# Calculated transverse speed of sound, density and bulk modulus of crystals that contain tantalum

This table holds calculated transverse speed of sound, density and bulk modulus for 9 crystals that contain tantalum. The calculations were done in UPET at the PET-MAD-S 1.6 level. Mind that the mean atomic mass is not calculated here. It is fixed by the chemical formula.

| crystal | structure | transverse speed of sound (km/s) | mean atomic mass (u) | density (g/cm³) | bulk modulus (GPa) |
|---|---|---|---|---|---|
| TaCu3As2I2 | Cmm2 | 1.703 | 96.90 | 6.3 | 28 |
| Ta2SiGe2PbC2 | P2 | 1.754 | 95.81 | 8.4 | 96 |
| Ta3Al5 | Pmmm | 3.159 | 84.72 | 8.8 | 137 |
| TiTaS2 | Imm2 | 3.344 | 73.23 | 8.1 | 157 |
| ZrTa3Si4 | Pm | 3.307 | 93.30 | 9.9 | 186 |
| TaVRe2 | P2/m | 2.092 | 151.08 | 16.7 | 200 |
| Ta8CN7 | Pm | 2.366 | 97.35 | 12.3 | 229 |
| TaNbC2 | P2/m | 3.451 | 74.47 | 11.0 | 233 |
| Ta3MoC4 | Pm-3m | 3.308 | 85.86 | 13.1 | 272 |

On the whole, a higher density goes together with a higher bulk modulus in this table. The tendency does not hold for TaVRe2 and TaNbC2. With 16.7 g/cm³ against 11.0 g/cm³, TaVRe2 has the higher density, but with 200 GPa against 233 GPa, its bulk modulus is lower. Of the crystals in the table, Ta3MoC4 has the highest bulk modulus (272 GPa) and TaCu3As2I2 the lowest (28 GPa). The mean bulk modulus is 208 GPa for the 4 crystals that contain carbon and 142 GPa for all others.